The shortest interatomic distance and band gap of crystals of two elements

Calculations with r2SCAN+rVV10, carried out in the unnamed plane-wave code, give the shortest interatomic distance and band gap of the 15 crystals of two elements listed below. The mean atomic mass follows from the chemical formula alone and is not a result of the calculations.

```
crystal	mean atomic mass (u)	shortest distance (Å)	band gap (eV)
GaS (P6_3/mmc)	50.89	2.328	1.86
WSe2 (2H-MoS2 type)	113.93	2.530	1.12
CuI (P4/nmm)	95.22	2.641	2.01
BN (Fmm2)	12.41	1.443	3.89
BN (P6_3/mmc)	12.41	1.443	4.74
Rh2O3 (tetradymite)	50.76	1.976	0.26
BaH2 (P-3m1)	46.45	2.577	1.15
Sr2C (P-3m1)	62.42	2.724	0.00
SnSe2 (2H-MoS2 type)	92.22	2.779	0.00
Li2O (P-3m1)	9.96	1.896	2.40
Bi2Se3 (tetradymite)	130.97	2.853	0.60
MgH2 (CdCl2 type)	8.77	1.963	3.88
Tl2S (P-3m1)	146.94	2.914	0.00
ScCl (R-3m)	40.20	2.577	0.00
PbS (Cmcm)	119.63	2.683	1.34
```

In most cases, a crystal with a higher mean atomic mass also has a larger shortest interatomic distance. Against this trend, WSe2 has a higher mean atomic mass than Sr2C (113.93 u and 62.42 u), but a shortest interatomic distance that is smaller, 2.530 Å as opposed to 2.724 Å.